The table below holds the maximum zone-centre phonon frequency without LO shift, Young's modulus and elastic constant C11 of 17 crystals that contain iron, obtained from EAM calculations performed in LAMMPS.

\begin{tabular}{lrrrr}
\hline
crystal & structure & max. phonon at Γ, no LO shift (cm⁻¹) & Young's modulus (GPa) & C11 (GPa) \\
\hline
FeCoNi2 & R-3m & 308.1 & 166.1 & 283.57 \\
Fe3Ni3Pt2 & P4mm & 279.9 & 134.6 & 217.90 \\
FeCoNi2 & I-4m2 & 312.6 & 167.3 & 199.22 \\
FeNi2Pt & Heusler & 268.6 & 164.8 & 235.42 \\
FeCoNiPt & P4mm & 295.6 & 129.3 & 265.53 \\
FeCo3 & Cu3Au type & 308.8 & 136.9 & 184.68 \\
FeNi2Pt2 & R-3m & 284.0 & 146.1 & 257.80 \\
FeCu & P4/mmm & 266.8 & 93.2 & 211.60 \\
FeNi2Au & R-3m & 268.3 & 97.0 & 190.25 \\
Fe2NiPt & I4/mmm & 268.9 & 124.7 & 186.99 \\
Fe7Pt & Im-3m & 327.9 & 230.6 & 272.75 \\
Fe4CoNi5 & P4/mmm & 305.3 & 154.0 & 267.24 \\
Fe2Co5Ni3 & P3m1 & 310.1 & 159.7 & 254.72 \\
Fe2Co2Ni & I4mm & 284.1 & 145.6 & 181.21 \\
Fe7Co4Ni3 & P4mm & 283.6 & 151.3 & 182.91 \\
Fe6CoPt5 & P4/mmm & 257.7 & 119.6 & 256.11 \\
TiFePd6 & P4/mmm & 255.0 & 119.6 & 199.52 \\
\hline
\end{tabular}

Crystals with a higher maximum zone-centre phonon frequency without LO shift tend to have a higher Young's modulus as well. FeCoNiPt departs from this trend: its maximum zone-centre phonon frequency without LO shift of 295.6 cm⁻¹ exceeds the 268.6 cm⁻¹ of FeNi2Pt, yet its Young's modulus of 129.3 GPa is lower than the 164.8 GPa of FeNi2Pt. At the extremes of Young's modulus lie Fe7Pt, with 230.6 GPa, and FeCu, with 93.2 GPa. Although FeNi2Pt and FeCu share almost the same maximum zone-centre phonon frequency without LO shift (268.6 cm⁻¹, 266.8 cm⁻¹), their Young's moduli differ clearly, at 164.8 GPa and 93.2 GPa.